Crystals that contain silicon: elastic constant C44, Young's modulus, elastic constant C12 and density

This table gathers 20 crystals that contain silicon and gives the elastic constant C44, Young's modulus, elastic constant C12 and density of each, as PET-OMat-S predicts them in UPET.

| crystal | structure | C44 (GPa) | Young's modulus (GPa) | C12 (GPa) | density (g/cm³) |
|---|---|---|---|---|---|
| MgAl3Si8 | R-3m | 23 | 76.47 | 51.82 | 2.5 |
| Mg8SiGe2Sn | I4/mmm | 34 | 83.59 | 21.39 | 2.9 |
| Si9Ge | R3m | 53 | 143.28 | 45.52 | 2.6 |
| NbCoNiSi2 | I-4m2 | 91 | 230.34 | 146.99 | 6.9 |
| Ni2Pt2SiGe | P4mm | 39 | 137.53 | 174.76 | 12.6 |
| Ba3SrSi8 | R32 | 25 | 65.78 | 33.77 | 4.0 |
| Ta3Si3Ge5C | P3m1 | 27 | 47.70 | 67.27 | 6.8 |
| Pd4SiGe3 | R3 | 25 | 45.86 | 113.49 | 8.8 |
| Si3Ge5Sn3C | P3m1 | 35 | 93.42 | 35.11 | 4.8 |
| Si2SnC3 | P6_3mc | 108 | 303.53 | 83.64 | 4.7 |
| NiPd3PtSi5 | P4mm | 12 | 31.18 | 163.93 | 8.6 |
| Cr5AlSi4 | P4/mmm | 34 | 95.00 | 120.95 | 5.3 |
| NiPdSi2 | P4mm | 86 | 143.29 | 156.37 | 7.1 |
| ZrCoRuSi2 | I-4m2 | 86 | 226.31 | 130.99 | 6.9 |
| Si7Ge2Pb | R3m | 30 | 97.99 | 37.38 | 4.0 |
| NiPtSi4 | R-3m | 19 | 56.72 | 110.73 | 6.8 |
| BeSiAs2 | I-42d | 68 | 133.29 | 49.80 | 4.0 |
| Na6SiS | P-6m2 | 7 | 11.60 | 25.13 | 1.6 |
| Nb5Mn5Si6 | P31m | 76 | 211.31 | 114.70 | 6.5 |
| Nb3Co3Si2Ge | P-6 | 125 | 235.60 | 122.37 | 7.8 |

Si2SnC3 has the highest Young's modulus in the table, 303.53 GPa, while Na6SiS has the lowest, 11.60 GPa. Where the elastic constant C44 is higher, the Young's modulus tends to be higher too. Compare Ta3Si3Ge5C with MgAl3Si8. The elastic constant C44 is higher for Ta3Si3Ge5C, 27 GPa against 23 GPa, and still the Young's modulus of Ta3Si3Ge5C is lower: 47.70 GPa against 76.47 GPa. The mean Young's modulus reaches 230.75 GPa in the 3 crystals that contain cobalt and 104.56 GPa in the remaining crystals.